## Crystals of space group I-42d: density, mean nearest-neighbour distance and effective electron mass

Each row gives density, mean nearest-neighbour distance and effective electron mass for one of 8 crystals of space group I-42d. The values come from HSE06 calculations in VASP 6.6.1.

| crystal | density (g/cm³) | mean nearest-neighbour distance (Å) | electron mass (mₑ) |
|---|---|---|---|
| MgGeN2 | 4.45 | 1.9174 | 0.254 |
| ZnSiAs2 | 4.68 | 2.3873 | 0.335 |
| CuAsN2 | 6.20 | 1.8747 | 0.239 |
| ZnSnAs2 | 5.45 | 2.5163 | 0.041 |
| SnSe2 | 4.57 | 2.5395 | 0.292 |
| AlAuTe2 | 6.64 | 2.6652 | 0.088 |
| KGaS2 | 2.82 | 2.4983 | 0.357 |
| AlAgTe2 | 5.26 | 2.6745 | 0.140 |

KGaS2 and ZnSnAs2 mark the two ends of the effective electron mass range. The value is 0.357 mₑ for KGaS2 and 0.041 mₑ for ZnSnAs2. Crystals with a larger effective electron mass mostly have a lower density. The tendency does not hold for ZnSiAs2 and MgGeN2. Here ZnSiAs2 has the larger effective electron mass, 0.335 mₑ against 0.254 mₑ, but a higher density, 4.68 g/cm³ against 4.45 g/cm³.